Crystals of two elements: densities of states near the Fermi level

For 18 crystals of two elements, the densities of states near the Fermi level given below were calculated with LDA (VWN), using FLEUR MaX-R8.1. These calculations used structures relaxed in advance with PBEsol. The mean atomic mass is not a result of the calculations. It follows from the chemical formula.

| crystal | structure | DOS within 0.2 eV of the Fermi level (states/eV per atom) | mean atomic mass (u) |
|---|---|---|---|
| FeS | rock salt | 1.52 | 43.95 |
| Fe7Ru | Im-3m | 1.14 | 61.50 |
| Zr3Tl | Pm-3n | 0.96 | 119.51 |
| NbCu | WC type | 0.79 | 78.23 |
| CuSe | zinc blende | 0.78 | 71.26 |
| ScNi | CsCl type | 0.64 | 51.82 |
| YIr2 | cubic Laves | 0.60 | 157.78 |
| TiS | NiAs type | 0.58 | 39.96 |
| Pt2W | Immm | 0.55 | 191.33 |
| LaAl4 | I4/mmm | 0.50 | 49.37 |
| SrCu5 | P6/mmm | 0.49 | 67.56 |
| MgCu2 | cubic Laves | 0.40 | 50.47 |
| NiGe2 | fluorite | 0.37 | 67.98 |
| Ga5Cd3 | Pmm2 | 0.36 | 85.73 |
| ScB2 | P6/mmm | 0.31 | 22.19 |
| NbN | wurtzite | 0.30 | 53.46 |
| ZnNi | P4/mmm | 0.29 | 62.04 |
| TaN | P-62m | 0.10 | 97.48 |

Among the crystals listed, the mean atomic mass gives no clear indication of the density of states near the Fermi level. Fe7Ru and ZnNi have nearly the same mean atomic mass (61.50 u and 62.04 u) but clearly different values of density of states near the Fermi level (1.14 states/eV per atom and 0.29 states/eV per atom).